Summary of net spin moment per atom, density of states near the Fermi level, mean nearest-neighbour distance and surface energy for films that contain tellurium

The table below gives the calculated net spin moment per atom, density of states near the Fermi level, mean nearest-neighbour distance and surface energy of 8 films that contain tellurium, obtained with PBE in VASP.

| crystal | crystal structure | film | net moment per atom (μB) | DOS within 0.2 eV of the Fermi level (states/eV per atom) | mean nearest-neighbour distance (Å) | surface energy (J/m²) |
|---|---|---|---|---|---|---|
| CrGeTe2(10-10) | P-3m1 | 10.8 Å | 1.00 | 0.3 | 2.825 | 0.253 |
| CrTe(10-10) | NiAs type | 14.3 Å | 1.97 | 0.5 | 2.837 | 0.421 |
| VCr2Te4(001) | C2/m | 18.4 Å | 1.28 | 0.5 | 2.696 | 0.778 |
| MnNiTe2(10-10) | P-3m1 | 7.0 Å | 0.87 | 0.6 | 2.628 | 0.348 |
| Zn2CrTe3(010) | Imm2 | 6.6 Å | 0.67 | 0.7 | 2.633 | 0.258 |
| CrNiTe2(010) | Imm2 | 11.4 Å | 0.82 | 0.7 | 2.626 | 0.648 |
| MnCrTe2(11-20) | P-3m1 | 4.2 Å | 2.03 | 0.9 | 2.735 | 0.300 |
| FeTe(10-10) | NiAs type | 3.6 Å | 1.21 | 1.0 | 2.617 | 0.544 |

At the top end, FeTe(10-10) reaches a density of states near the Fermi level of 1.0 states/eV per atom, and at the bottom end CrGeTe2(10-10) has 0.3 states/eV per atom. The density of states near the Fermi level generally runs against the mean nearest-neighbour distance: where one is larger, the other is usually lower. One exception is MnCrTe2(11-20), whose mean nearest-neighbour distance of 2.735 Å is larger than the 2.628 Å of MnNiTe2(10-10), whilst its density of states near the Fermi level, 0.9 states/eV per atom, is higher than 0.6 states/eV per atom.